Crystals of space group P3m1: Young's modulus, elastic constant C44 and longitudinal speed of sound

The table below lists Young's modulus, elastic constant C44 and longitudinal speed of sound for 17 crystals of space group P3m1. All values are calculated, using MACE-MPA-0 in MACE 0.3.16.

```
crystal     Young's modulus (GPa)  C44 (GPa)  longitudinal speed of sound (km/s)
Cd3Hg3SeS5                   38.3      12.12                                 3.3
NbWC                        181.1      43.90                                 5.2
Mg2Cd2SeS3                   42.9      14.47                                 4.4
AlIn2Bi3                     30.1      10.18                                 2.7
ScAgSO                       43.5      11.12                                 4.5
Al3SbP2                      89.7      31.53                                 6.3
CoNiRu                      315.9     113.41                                 6.3
CuAgPtIr                    159.4      40.65                                 4.0
MgCdO2                       81.8      23.67                                 5.2
CdHg2Te3                     36.0      11.42                                 2.8
Mg2Cd2TeS3                   39.0      13.21                                 4.1
AlAuSe2                      20.9       6.70                                 3.0
Mg3Te2Se                     37.0      11.06                                 4.1
CdSiTeC                      34.4      11.10                                 3.6
CuIr                        251.0      71.57                                 4.8
TaNbAsP                     269.7     141.98                                 5.8
Rb2KTa3O9                   110.7      34.52                                 4.7
```

Crystals with a higher longitudinal speed of sound mostly have a higher Young's modulus as well. It's a tendency, not a rule. Compare ScAgSO with CuAgPtIr. ScAgSO has a higher longitudinal speed of sound (4.5 km/s against 4.0 km/s). Its Young's modulus, though, is lower: 43.5 GPa against 159.4 GPa.